Crystals that contain boron: Debye temperature, Poisson's ratio and extinction coefficient at 589 nm

We calculated the Debye temperature, Poisson's ratio and extinction coefficient at 589 nm of 8 crystals that contain boron with PBEsol, using VASP. The values are collected below.

```
crystal,structure,elastic Debye temperature (K),Poisson's ratio,extinction coefficient at 589 nm
BP,zinc blende,1065.9,0.13,0.000
BAs,zinc blende,677.3,0.15,0.000
CuBS2,I-42d,555.6,0.28,0.012
CuBSe2,I-42d,390.6,0.28,0.067
CuBSeS,P-4,454.1,0.28,0.045
CuBSeS,I2_12_12_1,449.7,0.28,0.063
Mg3BN3,P4/mmm,650.1,0.31,0.111
ScB3N4,P-43m,754.8,0.38,0.000
```

The Debye temperature and the extinction coefficient at 589 nm tend to move in opposite directions: where the Debye temperature is higher, the extinction coefficient at 589 nm is usually lower. Compare Mg3BN3 and CuBSeS (P-4): the Debye temperature of Mg3BN3 is higher (650.1 K against 454.1 K), while its extinction coefficient at 589 nm of 0.111 is higher than the 0.045 of CuBSeS (P-4).